We calculate the minimum optical phonon frequency and mean nearest-neighbour distance of 10 crystals of two elements with SevenNet-0 in SevenNet 0.13.0 and collect the values in the table below. The mean atomic mass is not a result of the calculations but follows from the formula.

| crystal | structure | min. optical phonon at Γ (cm⁻¹) | mean atomic mass (u) | mean nearest-neighbour distance (Å) |
|---|---|---|---|---|
| Fe3Pt | Cu3Au type | 78.23 | 90.65 | 2.64 |
| Pd2Pt3 | I4/mmm | 52.11 | 159.62 | 2.79 |
| SiSn | R-3m | 62.97 | 73.40 | 2.48 |
| RhRu11 | Pmm2 | -107.16 | 101.22 | 2.61 |
| NbB | Cmcm | 130.97 | 51.86 | 2.16 |
| NiPd3 | Cu3Au type | 123.03 | 94.49 | 2.73 |
| Ag5Hg4 | I4/mmm | 31.18 | 149.08 | 2.97 |
| NbW3 | Cmmm | 53.38 | 161.11 | 2.73 |
| TaFe2 | cubic Laves | 83.63 | 97.55 | 2.54 |
| HfO2 | I4_1/amd | 104.79 | 70.16 | 2.07 |

A higher minimum optical phonon frequency tends to go with a lower mean atomic mass. NbW3 breaks the pattern relative to RhRu11. Its minimum optical phonon frequency is higher (53.38 cm⁻¹ against -107.16 cm⁻¹), and still its mean atomic mass is higher (161.11 u against 101.22 u).

Likewise, NiPd3 shows a higher minimum optical phonon frequency than SiSn (123.03 cm⁻¹ versus 62.97 cm⁻¹) and still has a mean atomic mass (94.49 u) that is higher than that of SiSn (73.40 u). NbB has the highest minimum optical phonon frequency in the table, 130.97 cm⁻¹, and RhRu11 the lowest, -107.16 cm⁻¹.

The table lists imaginary frequencies as negative numbers. Any negative value therefore tells us that the structure is unstable as given.